**Calculated minimum direct gap and mean nearest-neighbour distance for a set of crystals that contain silicon**

Using PBEsol within Quantum ESPRESSO, we calculated the minimum direct gap and mean nearest-neighbour distance of 9 crystals that contain silicon. The results are collected in the table.

| crystal | structure | minimum direct gap (eV) | mean nearest-neighbour distance (Å) |
|---|---|---|---|
| Si4GeSnN8 | Pm | 2.80 | 1.762 |
| CaSi2O5 | C2/c | 5.22 | 1.732 |
| Si9C | I-4 | 0.99 | 2.129 |
| Si5GeC6 | P3m1 | 3.00 | 1.892 |
| TiSi2SnO8 | P3 | 3.55 | 1.703 |
| SiO2 | P2_1 | 5.63 | 1.615 |
| SiGe7 | C2/m | 0.19 | 2.420 |
| HfSi3C4 | Amm2 | 1.58 | 1.920 |
| SiGe2SnO8 | Pmmm | 1.58 | 1.870 |

Of all entries, SiO2 shows the largest minimum direct gap, 5.63 eV, whereas the minimum direct gap of SiGe7, 0.19 eV, is the smallest. In general, the mean nearest-neighbour distance is smaller where the minimum direct gap is larger, although the relation is not strict. A counterexample is given by CaSi2O5 and TiSi2SnO8. With a minimum direct gap of 5.22 eV, CaSi2O5 exceeds TiSi2SnO8 (3.55 eV) in this respect, but its mean nearest-neighbour distance, 1.732 Å, is larger than the 1.703 Å found for TiSi2SnO8.